Calculations with revPBE in SIESTA 5.4.2 give the net spin moment per atom and work function of the 7 films with (100) faces listed here. Structural relaxation was done beforehand with PBE, a different method from that of the calculations themselves.

```
crystal        crystal structure                    film  net moment per atom (μB)  work function (eV)
TiNbO4(100)                I-4m2                   5.9 Å                      0.04                3.54
Fe3C(100)                      –  8 Å, Fe at the surface                      1.65                3.54
CaCo2P2(100)              I4/mmm                   7.7 Å                      0.00                3.69
Fe7Co2C3(100)                  –  8 Å, Co at the surface                      1.47                3.72
Fe7Ru2C3(100)                  –  8 Å, Ru at the surface                      1.35                3.78
LiFeAs(100)               P4/nmm                   3.8 Å                      0.77                3.86
Fe7Os2C3(100)                  –  8 Å, Os at the surface                      1.27                4.73
```

Knowing the net spin moment per atom of a crystal in this table says little about its work function. On average, the net spin moment per atom is 1.44 μB for the 4 crystals that contain carbon and 0.27 μB for the rest.